## Young's modulus and elastic constant C33 for a set of crystals of space group P3m1 that contain palladium

The entries in the table are the Young's modulus and elastic constant C33 of 12 crystals of space group P3m1 that contain palladium, computed with EAM in LAMMPS. Unlike the other columns, the mean atomic mass needs no calculation. It is fixed by the formula alone.

```
crystal     mean atomic mass (u)  Young's modulus (GPa)  C33 (GPa)
NiPd                          83                    138      260.5
Fe2Co2NiPd                    66                    139      282.2
CoNiPd2                       83                    143      253.5
FeCoPd                        74                    143      275.1
Co3Ni2Pd5                     83                    145      254.5
Fe2Co5Pd3                     73                    147      284.9
CoNiPd                        75                    150      268.9
Co2Ni2PdPt                    89                    154      275.6
Co11Pd3                       69                    155      290.5
Co2Ni2CuPd                    68                    157      280.4
NiPdPt                       120                    167      310.1
Co2Ni3Pd                      67                    171      298.6
```

The elastic constant C33 and the Young's modulus go roughly hand in hand: a higher elastic constant C33 usually comes with a higher Young's modulus. The trend does not hold for Fe2Co2NiPd and CoNiPd. With 282.2 GPa, Fe2Co2NiPd has the higher elastic constant C33 (against 268.9 GPa for CoNiPd), but its Young's modulus is lower: 139 GPa against 150 GPa. The highest Young's modulus in the table belongs to Co2Ni3Pd (171 GPa), the lowest to NiPd (138 GPa).